# Calculated density, formation energy and minimum direct gap for crystals that contain carbon

Using VASP with SCAN, we calculated the density, formation energy and minimum direct gap of 12 crystals that contain carbon. The table summarises these values. The mean atomic mass is simply worked out from the formula, so it is not a result of the calculations.

```
crystal      structure  density (g/cm³)  formation energy (eV/atom)  mean atomic mass (u)  minimum direct gap (eV)
NaPCO              R3m             1.73                       −0.59                 20.49                    3.388
NaAsCO             R3m             1.79                       −0.43                 31.48                    3.321
NaCNO              R3m             2.00                       −1.09                 16.25                    5.136
MgBeC4            Cmmm             2.01                        0.48                 13.56                    2.898
CaMgC4            Cmmm             2.07                        0.07                 18.74                    2.971
CaC2            I4/mmm             2.23                       −0.19                 21.37                    2.715
SrMgC4            Cmmm             2.62                        0.11                 26.66                    3.017
BaMgC4            Cmmm             2.98                        0.21                 34.95                    2.622
SiC        zinc blende             3.23                       −0.34                 20.05                    5.066
TiSiC2            P3m1             3.57                       −0.23                 24.99                    1.244
Si3GeSnC3           C2             4.67                        0.26                 38.95                    0.653
GeC3             P-4m2             5.21                        0.85                 27.17                    1.766
```

The highest formation energy in the table belongs to GeC3 (0.85 eV/atom). The lowest formation energy belongs to NaCNO (−1.09 eV/atom). Crystals with a higher formation energy mostly have a smaller minimum direct gap, although this is a tendency rather than a strict rule. Not every pair follows this. Although MgBeC4 has a higher formation energy than TiSiC2 (0.48 eV/atom against −0.23 eV/atom), its minimum direct gap is larger (2.898 eV against 1.244 eV). SrMgC4 and CaC2 form a further exception. The formation energy of SrMgC4 is higher (0.11 eV/atom against −0.19 eV/atom for CaC2), while the minimum direct gap of SrMgC4 is larger, with 3.017 eV against 2.715 eV. Consider CaMgC4 0.07 eV/atom, SrMgC4 0.11 eV/atom, BaMgC4 0.21 eV/atom. Here a single element is replaced by the one below it in the same group, and each time the formation energy increases. For the 3 crystals that contain oxygen, the mean formation energy comes to −0.70 eV/atom. The remaining crystals average 0.14 eV/atom.